## Band gaps of crystals of four elements, calculated values

For 9 crystals of four elements, the band gaps given below were calculated at the HSE03 level using the unnamed plane-wave code. Prior to these calculations, all structures were relaxed using r2SCAN. Mean atomic mass is included as a quantity fixed by the formula, independent of the calculations.

| crystal | structure | mean atomic mass (u) | band gap (eV) |
|---|---|---|---|
| MgHfAl2O6 | P-3m1 | 35.28 | 3.518 |
| Sr2NbAlO6 | P4/mmm | 39.11 | 1.541 |
| Ba3Ti2SnO9 | Cmmm | 51.36 | 3.543 |
| LiSn2BiO6 | R3 | 54.93 | 3.077 |
| Sr2NbBiO6 | P4/mmm | 57.31 | 0.000 |
| HfTiPb2O6 | I4mm | 73.68 | 3.238 |
| In5As2P2N | R3m | 79.99 | 0.000 |
| TaCu5RhMo | Cm | 87.19 | 0.000 |
| SrHg2AsP | P4mm | 118.94 | 0.000 |

Mean atomic mass and band gap broadly run against each other in this set, with a higher mean atomic mass usually matched by a smaller band gap. HfTiPb2O6 and Sr2NbAlO6 run against this tendency. The mean atomic mass of HfTiPb2O6 is higher (73.68 u against 39.11 u), yet its band gap is larger (3.238 eV against 1.541 eV). Of the crystals listed, 6 contain oxygen. Their mean band gap is 2.486 eV, while that of the others is 0.000 eV.